### The minimum direct gaps of some crystals that contain oxygen

For 13 crystals that contain oxygen, we worked out the minimum direct gaps. The method was LDA (VWN), and the program was FLEUR MaX-R8.1. The table shows the values. The relaxation of the structures was done beforehand, with r2SCAN+D3(BJ). We did not calculate the mean atomic mass. It comes directly from the formula of each crystal.

| crystal | structure | mean atomic mass (u) | minimum direct gap (eV) |
|---|---|---|---|
| SiO2 | CdI2 type | 20.03 | 6.6 |
| SO2 | Aea2 | 21.35 | 3.2 |
| NiO2 | CdI2 type | 30.23 | 1.0 |
| PdO2 | CdI2 type | 46.14 | 1.4 |
| MgSn5O6 | P4mm | 59.49 | 1.4 |
| CdSnO2 | P4mm | 65.78 | 1.0 |
| SnO | Pmn2_1 | 67.35 | 2.1 |
| PtO2 | CdI2 type | 75.69 | 1.9 |
| BaO | P4/nmm | 76.66 | 3.5 |
| BiBrO | P4/nmm | 101.63 | 2.2 |
| HgO | Pnma | 108.29 | 1.5 |
| PbO | P4/nmm | 111.60 | 2.2 |
| Tl2O | R-3m | 141.59 | 0.6 |

Looking at the minimum direct gap and the mean atomic mass together, we find no clear relation between them. In the series NiO2 1.0 eV, PdO2 1.4 eV, PtO2 1.9 eV, one element moves down its group. The minimum direct gap goes up every time. In the table, the minimum direct gap ranges from 0.6 eV for Tl2O to 6.6 eV for SiO2. So SiO2 has the largest minimum direct gap and Tl2O the smallest minimum direct gap.